Runs in SIESTA with PBE gave the volume per atom and formation energy of the 15 crystals that contain barium listed in the table.

```
crystal             volume per atom (Å³)  formation energy (eV/atom)
Ba2ZrHfO6 (Fm-3m)                 15.070                      -3.425
BaSrZr2O6 (Fm-3m)                 14.880                      -3.400
BaCaHf2O6 (P4/mmm)                14.365                      -3.397
Ba2HfTiO6 (P4/mmm)                14.007                      -3.352
Ba3TaNbO8 (R3m)                   18.015                      -3.049
BaSr2Ta3O9 (Cmmm)                 13.594                      -2.998
BaHfTiSnO6 (F-43m)                13.628                      -2.840
BaTiS3 (P6_3/mmc)                 23.195                      -1.898
Ba3CdP2O (P4/mmm)                 32.330                      -1.312
BaCd3S4 (Pm-3m)                   24.623                      -0.842
BaNi2AsP (Cmme)                   19.479                      -0.748
BaSrBi5Sb (P4/mmm)                33.268                      -0.525
Ba5Si3 (I4/mcm)                   37.238                      -0.459
BaCaLi2Zn2 (Amm2)                 24.478                      -0.094
Ba2Mg3ZrHfCo2 (Pm)                25.122                       0.117
```

The formation energy was highest for Ba2Mg3ZrHfCo2 (0.117 eV/atom) and lowest for Ba2ZrHfO6 (-3.425 eV/atom). Crystals with a larger volume per atom mostly had a higher formation energy as well. Against this tendency, the formation energy of Ba2ZrHfO6 (-3.425 eV/atom) was lower than that of BaSr2Ta3O9 (-2.998 eV/atom), even though Ba2ZrHfO6 had the larger volume per atom (15.070 Å³ against 13.594 Å³). Averaged over the 8 crystals that contain oxygen, the formation energy was -2.972 eV/atom, against -0.636 eV/atom for the rest. Whether every one of these crystals can actually be made was not settled by the calculations, and some are known only on paper.